For 13 crystals of space group P3m1, the table gives the maximum zone-centre phonon frequency without LO shift, Poisson's ratio, transverse speed of sound and longitudinal speed of sound as PBE+D3(BJ) calculations in CP2K 2026.2 yield them.

| crystal | max. phonon at Γ, no LO shift (cm⁻¹) | Poisson's ratio | transverse speed of sound (km/s) | longitudinal speed of sound (km/s) |
|---|---|---|---|---|
| Cd2AsCl | 206.47 | 0.40 | 1.167 | 2.9 |
| AlInBi2 | 277.98 | 0.30 | 1.628 | 3.1 |
| ZnHgSe2 | 209.26 | 0.36 | 1.588 | 3.4 |
| Cd2HgSeS2 | 283.23 | 0.38 | 1.565 | 3.5 |
| AlInSbAs | 343.18 | 0.29 | 2.341 | 4.3 |
| AlIn2As3 | 353.48 | 0.28 | 2.437 | 4.4 |
| Al2GaSb2As | 360.69 | 0.27 | 2.588 | 4.6 |
| AlInSbP | 408.90 | 0.29 | 2.540 | 4.7 |
| InBSbN | 842.92 | 0.29 | 2.701 | 4.9 |
| Al2SbAs | 360.34 | 0.27 | 2.899 | 5.1 |
| Al3As2P | 435.01 | 0.26 | 3.643 | 6.4 |
| Al3AsP2 | 444.28 | 0.26 | 4.031 | 7.1 |
| ZnSiN2 | 1008.56 | 0.28 | 4.381 | 7.9 |

Of all entries, ZnSiN2 shows the highest maximum zone-centre phonon frequency without LO shift (1008.56 cm⁻¹), while Cd2AsCl shows the lowest (206.47 cm⁻¹). The longitudinal speed of sound and the maximum zone-centre phonon frequency without LO shift mostly rise together in this table. Al2SbAs and AlInSbP run against this trend: Al2SbAs has the higher longitudinal speed of sound (5.1 km/s against 4.7 km/s), yet its maximum zone-centre phonon frequency without LO shift is lower, 360.34 cm⁻¹ against 408.90 cm⁻¹. We also find the reverse behaviour for Al3As2P and InBSbN: the longitudinal speed of sound of Al3As2P (6.4 km/s) is higher than that of InBSbN (4.9 km/s), but the maximum zone-centre phonon frequency without LO shift of Al3As2P (435.01 cm⁻¹) is lower than that of InBSbN (842.92 cm⁻¹).